Computed elastic constant C11, Young's modulus and lattice parameter a of crystals with the zinc-blende structure

Listed are 17 crystals with the zinc-blende structure with their elastic constant C11, Young's modulus and lattice parameter a, as calculated in CP2K 2026.2 with rev-vdW-DF2.

\begin{tabular}{lrrr}
\hline
crystal & C11 (GPa) & Young's modulus (GPa) & a (Å) \\
\hline
BN & 775 & 849.0 & 3.624 \\
BP & 340 & 366.1 & 4.534 \\
BAs & 263 & 282.5 & 4.810 \\
GaN & 252 & 253.4 & 4.554 \\
SnC & 188 & 205.0 & 5.112 \\
SiGe & 128 & 132.2 & 5.604 \\
AlAs & 104 & 100.8 & 5.728 \\
GaAs & 96 & 94.0 & 5.754 \\
SiSn & 90 & 89.7 & 6.083 \\
AlSb & 76 & 72.4 & 6.229 \\
InAs & 70 & 61.0 & 6.189 \\
GeSn & 68 & 66.9 & 6.237 \\
ZnTe & 63 & 54.0 & 6.182 \\
CuCl & 61 & 18.7 & 5.393 \\
InSb & 53 & 45.2 & 6.640 \\
CdTe & 47 & 32.5 & 6.616 \\
AgCl & 34 & 1.5 & 6.000 \\
\hline
\end{tabular}

Where the elastic constant C11 was higher, the lattice parameter a was mostly smaller. SiSn and CuCl did not fit the tendency. SiSn had the higher elastic constant C11, 90 GPa against 61 GPa, and still the larger lattice parameter a, 6.083 Å against 5.393 Å. At the top of the range in lattice parameter a stood InSb with 6.640 Å, and at the bottom BN with 3.624 Å.